### Data on electron affinity, band gap, surface energy and ionisation energy for films that contain mercury

Listed below are 7 films that contain mercury with their electron affinity, band gap, surface energy and ionisation energy, all calculated with PBEsol in Quantum ESPRESSO.

| crystal | crystal structure | film | electron affinity (eV) | band gap (eV) | surface energy (J/m²) | ionisation energy (eV) |
|---|---|---|---|---|---|---|
| Cd2HgF6(100) | Immm | 3.8 Å | 5.36 | 2.43 | 0.44 | 7.78 |
| MgHgO2(11-20) | P3m1 | 6.7 Å | 4.67 | 1.60 | 0.37 | 6.26 |
| Zn3HgS4(11-20) | P3m1 | 5.8 Å | 3.95 | 2.12 | 0.38 | 6.07 |
| MgZn3Hg2O6(100) | C2 | 15.2 Å | 5.41 | 0.43 | 0.59 | 5.84 |
| Hg5Se4S(11-20) | R3m | 6.5 Å | 4.64 | 0.70 | 0.23 | 5.33 |
| Cd2HgTe2Se(11-20) | P3m1 | 6.7 Å | 4.07 | 1.15 | 0.26 | 5.22 |
| CdHg2Te3(11-20) | P3m1 | 9.2 Å | 4.19 | 0.81 | 0.20 | 5.00 |

Values of surface energy range from 0.20 J/m² for CdHg2Te3(11-20) up to 0.59 J/m² for MgZn3Hg2O6(100). Surface energy and ionisation energy tend to rise together here: where the surface energy is higher, the ionisation energy is usually higher too. Consider MgZn3Hg2O6(100) and MgHgO2(11-20). Although the surface energy of MgZn3Hg2O6(100) is higher (0.59 J/m² against 0.37 J/m²), its ionisation energy is lower: 5.84 eV against 6.26 eV.